**Calculated electron affinity, ionisation energy and band gap for films that contain tin**

Below are electron affinity, ionisation energy and band gap of 16 films that contain tin. All values come from PBE calculations run in GPAW.

| crystal | crystal structure | film | electron affinity (eV) | ionisation energy (eV) | band gap (eV) |
|---|---|---|---|---|---|
| K2Sn2SbAs(11-20) | P3m1 | 8.7 Å | 1.866 | 2.53 | 0.67 |
| SrSnSe2(11-20) | R-3m | 8.8 Å | 2.528 | 4.09 | 1.56 |
| PbSnS2(110) | Pmc2_1 | 11.9 Å | 3.434 | 4.30 | 0.87 |
| GeSn2C(11-20) | R3m | 4.0 Å | 4.003 | 4.50 | 0.50 |
| SnPb2S3(010) | P2_1/m | 8.4 Å | 3.278 | 4.64 | 1.37 |
| Si3Sn(100) | Pmma | 6.0 Å, H-capped | 3.731 | 4.65 | 0.92 |
| GeSn(110) | zinc blende | 6.6 Å, H-capped | 3.815 | 4.67 | 0.86 |
| SiSn(100) | Pmma | 6.3 Å, H-capped | 3.394 | 4.71 | 1.32 |
| SnS(010) | Pnma | 8.0 Å | 4.005 | 5.05 | 1.04 |
| SnSe2(001) | Fd-3m | 5.5 Å | 4.865 | 5.52 | 0.65 |
| PtSnSe4(110) | Imma | 10.9 Å | 5.123 | 5.52 | 0.40 |
| Sn3N4(0001) | P6_3/m | 6.9 Å | 5.536 | 5.81 | 0.28 |
| SnF2(001) | P4_12_12 | 8.5 Å | 1.987 | 5.91 | 3.92 |
| Rb2SnBr6(111) | Fm-3m | 19.1 Å | 4.925 | 6.38 | 1.45 |
| HfSn3O8(010) | Cmmm | 10.3 Å | 5.979 | 7.12 | 1.14 |
| GeSnO4(100) | P-42_1m | 7.0 Å | 6.304 | 8.02 | 1.71 |

The band gap ranges from 0.28 eV for Sn3N4(0001) to 3.92 eV for SnF2(001). In this set, the band gap does not follow the ionisation energy in any clear way. For Sn3N4(0001) and SnF2(001) the ionisation energy is close, 5.81 eV against 5.91 eV, while the band gap clearly differs, 0.28 eV against 3.92 eV.